The data set covers 16 crystals of three elements. Their minimum direct gap and volume per atom are computed values, from optB88-vdW calculations run in VASP. Mean atomic masses are included for reference and are derived from the formulae, not from the calculations.

| crystal | structure | minimum direct gap (eV) | mean atomic mass (u) | volume per atom (Å³) |
|---|---|---|---|---|
| NbAlO4 | P-4m2 | 2.20 | 30.65 | 9.98 |
| AlInAs2 | R3m | 0.27 | 72.91 | 26.30 |
| LiMgBi | half-Heusler | 0.51 | 80.08 | 26.36 |
| ScAgF4 | R-3m | 2.52 | 38.14 | 13.27 |
| Sr2ZnN2 | I4/mmm | 0.77 | 53.73 | 19.07 |
| PbTiO3 | cubic perovskite | 1.64 | 60.61 | 12.31 |
| Ca2TeSe | P-6m2 | 1.94 | 71.68 | 29.35 |
| GeSiC2 | R3m | 2.14 | 31.18 | 11.95 |
| AlInO3 | Imma | 1.86 | 37.96 | 10.19 |
| GeBi2Te4 | R3m | 0.41 | 143.00 | 34.15 |
| CdPbCl4 | P4/mmm | 2.33 | 76.90 | 25.87 |
| AlCuO2 | P6_3/mmc | 2.71 | 30.63 | 10.16 |
| Ga2BP3 | Imm2 | 1.25 | 40.53 | 17.40 |
| W2SeS3 | P3m1 | 1.32 | 90.47 | 19.04 |
| InBN2 | P-4m2 | 0.72 | 38.41 | 10.16 |
| SrTiO3 | cubic perovskite | 2.19 | 36.70 | 12.09 |

Crystals with a larger volume per atom generally also have a higher mean atomic mass, although the pattern is not without exceptions. One counter-example is Ca2TeSe, whose volume per atom of 29.35 Å³ is larger than the 19.04 Å³ of W2SeS3. Even so, its mean atomic mass is lower, at 71.68 u compared with 90.47 u. At 34.15 Å³, the volume per atom of GeBi2Te4 is the largest in the table, whereas that of NbAlO4, at 9.98 Å³, is the smallest.